Using UPET, the mean nearest-neighbour distance and density of 11 crystals that contain phosphorus were calculated with PET-MAD-S 1.6. The results are tabulated below. The mean atomic mass was obtained from the formula, not from the calculations.

```
crystal               mean nearest-neighbour distance (Å)  mean atomic mass (u)  density (g/cm³)
PbSb2P2I2 (R3m)                                      2.91                 109.5            6.206
GaInBiP (P3m1)                                       2.60                 106.1            6.130
Ga2SnPbAs2P2 (Cm)                                    2.54                  84.6            6.422
Ga10Sb7As2P (Pm)                                     2.54                  86.5            5.371
Al4Tl4SbAs3P4 (P3m1)                                 2.52                  87.2            5.594
Al3In3Sb2AsP3 (Amm2)                                 2.51                  69.7            4.466
GaIn3SbP3 (Pm)                                       2.51                  78.6            4.939
AlSbP2Br2 (P2/m)                                     2.47                  61.7            4.262
Al5SbAs3P (R3m)                                      2.46                  51.2            3.598
AlGa2SbP2 (Cm)                                       2.41                  58.4            4.233
Ru2AsP (Pmc2_1)                                      2.32                  77.0            8.831
```

- The density is highest for Ru2AsP and lowest for Al5SbAs3P, with values of 8.831 g/cm³ and 3.598 g/cm³ respectively.
- Where the density is higher, the mean atomic mass is usually higher too.
- Not all crystals follow this pattern. For Ru2AsP, the density is 8.831 g/cm³ and thus higher than the 5.594 g/cm³ of Al4Tl4SbAs3P4, while the mean atomic mass of Ru2AsP (77.0 u) is lower than that of Al4Tl4SbAs3P4 (87.2 u).
- A volume per atom of 25.9 Å³ is found for Al4Tl4SbAs3P4, against 14.5 Å³ for Ru2AsP. Because density is mean atomic mass over volume per atom, this larger volume makes Al4Tl4SbAs3P4 the less dense of the two, even with its heavier atoms.
- Against the tendency as well, a mean atomic mass of 84.6 u is computed for Ga2SnPbAs2P2, which is lower than the 106.1 u of GaInBiP, although the density of Ga2SnPbAs2P2 (6.422 g/cm³) is higher than that of GaInBiP (6.130 g/cm³).
- That GaInBiP is less dense than Ga2SnPbAs2P2 despite heavier atoms is due to the room the atoms take up. Each occupies 28.7 Å³, compared with 21.9 Å³ in Ga2SnPbAs2P2, and density is mean atomic mass over volume per atom.
- The 8 crystals that contain antimony have a mean density of 4.834 g/cm³, against 7.128 g/cm³ for the remaining crystals.